### Work function and mean nearest-neighbour distance of films with (001) faces

For this exercise we computed the work function and mean nearest-neighbour distance of 15 films with (001) faces with PBE, using VASP, and collected the results in the following table.

| crystal | crystal structure | film | work function (eV) | mean nearest-neighbour distance (Å) |
|---|---|---|---|---|
| In(001) | – | 14 Å, In at the surface | 3.862 | 3.3413 |
| YNi(001) | Pnma | 11.0 Å | 3.127 | 2.6327 |
| Sr2CuO4(001) | I4/mmm | 12.4 Å | 3.818 | 2.1193 |
| Zn2Al5(001) | C2/m | 8.3 Å | 4.170 | 2.7272 |
| Cu2Pd5(001) | – | 14 Å, Cu at the surface | 4.499 | 2.6797 |
| W2MoSi6(001) | C222 | 13.3 Å | 4.267 | 2.5109 |
| Al2In3P5(001) | – | 14 Å, Al at the surface | 4.938 | 2.5865 |
| Co2PdIrSi4(001) | – | 9 Å, Pd at the surface | 4.590 | 2.3691 |
| In2Au5(001) | – | 12 Å, In at the surface | 4.301 | 2.9087 |
| ScN(001) | rock salt | 15.8 Å | 3.556 | 2.2226 |
| Pt(001) | fcc | 6.0 Å | 5.673 | 2.7638 |
| CuAuSn(001) | I4/mmm | 12.8 Å | 4.438 | 2.7469 |
| Cu2Pd3(001) | – | 10 Å, Cu at the surface | 4.494 | 2.6355 |
| PdTe2(001) | Pa-3 | 13.3 Å | 4.554 | 2.7377 |
| Ti2Ag(001) | I4/mmm | 12.1 Å | 3.898 | 2.8574 |

The work function is largest for Pt(001), at 5.673 eV, and smallest for YNi(001), at 3.127 eV. For this set of crystals, the mean nearest-neighbour distance neither rises nor falls in any recognisable way with the work function.